Outward shift of the neighbours and maximum shift of a host atom across ruthenium vacancies

The table below lists outward shift of the neighbours and maximum shift of a host atom for 10 ruthenium vacancies. All values were calculated with PBEsol in VASP.

<table>
<tr><th>crystal</th><th>crystal structure</th><th>defect</th><th>mean outward shift of neighbours (Å)</th><th>max. shift of a host atom (Å)</th></tr>
<tr><td>RuGe</td><td>CsCl type</td><td>Ru vacancy, cell of 31 atoms</td><td>-0.05</td><td>0.051</td></tr>
<tr><td>Ga2RhRu</td><td>Heusler</td><td>Ru vacancy, cell of 31 atoms</td><td>-0.03</td><td>0.033</td></tr>
<tr><td>Al4CuRu</td><td>P4/mmm</td><td>Ru vacancy, cell of 23 atoms</td><td>-0.06</td><td>0.064</td></tr>
<tr><td>SrRuBi2</td><td>I4/mmm</td><td>Ru vacancy, cell of 31 atoms</td><td>-0.25</td><td>0.282</td></tr>
<tr><td>RuSi</td><td>P2_13</td><td>Ru vacancy, cell of 31 atoms</td><td>-0.07</td><td>0.166</td></tr>
<tr><td>BaRu2As2</td><td>I4/mmm</td><td>Ru vacancy, cell of 24 atoms</td><td>-0.17</td><td>0.175</td></tr>
<tr><td>FeRuS4</td><td>P2/m</td><td>Ru vacancy, +1.5% biaxial strain in the (010) plane, cell of 23 atoms</td><td>0.03</td><td>0.116</td></tr>
<tr><td>Ru3Sb</td><td>Cu3Au type</td><td>Ru vacancy, cell of 31 atoms</td><td>-0.01</td><td>0.041</td></tr>
<tr><td>RhRu</td><td>R-3m</td><td>Ru vacancy, cell of 31 atoms</td><td>-0.02</td><td>0.024</td></tr>
<tr><td>LaRu2Si2</td><td>I4/mmm</td><td>Ru vacancy, cell of 24 atoms</td><td>-0.12</td><td>0.131</td></tr>
</table>

Outward shift of the neighbours and maximum shift of a host atom mostly move in opposite directions. Where the outward shift of the neighbours is larger, the maximum shift of a host atom is usually smaller. Against this, the Ru vacancy in FeRuS4 has a larger outward shift of the neighbours than the Ru vacancy in Ga2RhRu (0.03 Å against -0.03 Å). Its maximum shift of a host atom, 0.116 Å, is larger than that of the Ru vacancy in Ga2RhRu, 0.033 Å.